### Results for crystals of two elements: density and mean nearest-neighbour distance

Below are calculated values for 8 crystals of two elements. The table gives the density and mean nearest-neighbour distance, computed with MACE-MPA-0 in MACE 0.3.16.

| crystal | structure | density (g/cm³) | mean nearest-neighbour distance (Å) |
|---|---|---|---|
| KPb3 | Cu3Au type | 8.433 | 3.583 |
| Th3Tl5 | Cmcm | 12.395 | 3.203 |
| ZrMo2 | cubic Laves | 8.549 | 2.844 |
| GaSb2 | Pa-3 | 6.621 | 2.828 |
| TaSn | P6_3mc | 10.234 | 2.769 |
| WMo2 | CdI2 type | 13.164 | 2.735 |
| WP | rock salt | 11.763 | 2.475 |
| TiO | P-62m | 5.147 | 2.005 |

In this table, the mean nearest-neighbour distance and the density show no clear relation.